Films with (11-20) faces that contain phosphorus and their surface energy, band gap and ionisation energy

The surface energy, band gap and ionisation energy shown here for 10 films with (11-20) faces that contain phosphorus were not measured but calculated, with PBEsol as implemented in VASP 6.6.1.

```
crystal	crystal structure	film	surface energy (J/m²)	band gap (eV)	ionisation energy (eV)
AsP(11-20)	R3m	9.1 Å	0.6	0.152	4.973
AlIn4As2P3(11-20)	R3m	6.2 Å	0.7	0.519	5.216
Cd2PI(11-20)	R3m	4.3 Å	0.2	2.238	5.699
Al5As3P2(11-20)	R3m	4.0 Å	0.7	1.965	5.795
CdSnP2(11-20)	R3m	8.3 Å	0.5	0.562	5.136
In4As2PN(11-20)	R3m	10.2 Å	0.4	0.396	4.998
AlGa3As2P2(11-20)	R3m	3.9 Å	0.6	1.709	5.516
AlGaSbP(11-20)	R3m	8.3 Å	0.5	0.854	5.030
ZnSiP2(11-20)	R3m	3.8 Å	0.6	1.512	5.860
GaIn4As3P2(11-20)	R3m	8.4 Å	0.5	1.062	5.057
```

The highest ionisation energy in the table was found for ZnSiP2(11-20) (5.860 eV), the lowest for AsP(11-20) (4.973 eV). In most cases, a higher ionisation energy was accompanied by a larger band gap.

This did not hold for AlIn4As2P3(11-20) and AlGaSbP(11-20). The ionisation energy of AlIn4As2P3(11-20), 5.216 eV, exceeded that of AlGaSbP(11-20), 5.030 eV, but the band gap of AlIn4As2P3(11-20) was smaller, at 0.519 eV against 0.854 eV. Separating the 3 crystals that contain indium from the others gave a mean ionisation energy of 5.090 eV for the former and 5.430 eV for the latter.